These are calculated values, not measured ones: mean nearest-neighbour distance, band gap and density for 9 crystals of space group I-4, computed with PBEsol using Quantum ESPRESSO 7.5. Unlike the other columns, the mean atomic mass comes from the formula, not from the calculations. Band gaps calculated with PBEsol are usually smaller than measured ones.

| crystal | mean nearest-neighbour distance (Å) | band gap (eV) | density (g/cm³) | mean atomic mass (u) |
|---|---|---|---|---|
| LiGa2AgTe4 | 2.654 | 1.0 | 5.4 | 95.6 |
| Ca2TiGeP4 | 2.471 | 0.0 | 3.0 | 40.6 |
| LiIn2CuSe4 | 2.463 | 0.4 | 5.2 | 77.0 |
| MgAg2SiS4 | 2.271 | 1.7 | 3.9 | 49.5 |
| BaZrHfPbO6 | 2.208 | 3.3 | 8.3 | 71.0 |
| SrZrHfPbO6 | 2.177 | 3.4 | 8.0 | 66.1 |
| CaZrHfPbO6 | 2.165 | 3.3 | 7.6 | 61.3 |
| YScGa2N4 | 2.019 | 2.5 | 5.1 | 41.2 |
| VBO4 | 1.501 | 2.9 | 2.3 | 21.0 |

VBO4 sits at the low end with a density of 2.3 g/cm³, and BaZrHfPbO6 at the high end with 8.3 g/cm³. There is a tendency for the mean atomic mass to be higher where the density is higher. BaZrHfPbO6 has a higher density than LiGa2AgTe4 (8.3 g/cm³ vs. 5.4 g/cm³), yet the mean atomic mass of BaZrHfPbO6 is lower: 71.0 u vs. 95.6 u. Although the atoms in LiGa2AgTe4 are heavier, LiGa2AgTe4 has the lower density because they take up more room, 29.5 Å³ per atom compared with 14.2 Å³ for BaZrHfPbO6. Since density is mean atomic mass over volume per atom, that accounts for it fully. SrZrHfPbO6 and LiIn2CuSe4 are another exception: SrZrHfPbO6 has the higher density (8.0 g/cm³ against 5.2 g/cm³), yet its mean atomic mass is lower, at 66.1 u compared with 77.0 u for LiIn2CuSe4. Density is mean atomic mass divided by volume per atom. For LiIn2CuSe4 the mean atomic mass is higher than for SrZrHfPbO6, but the volume per atom is 24.8 Å³ against 13.7 Å³, and that is enough to make LiIn2CuSe4 the less dense crystal. LiIn2CuSe4 and YScGa2N4 have nearly the same density (5.2 g/cm³ and 5.1 g/cm³), but clearly different mean atomic masses: 77.0 u and 41.2 u. The 3 crystals that contain zirconium have a mean density of 8.0 g/cm³, against 4.2 g/cm³ for the rest.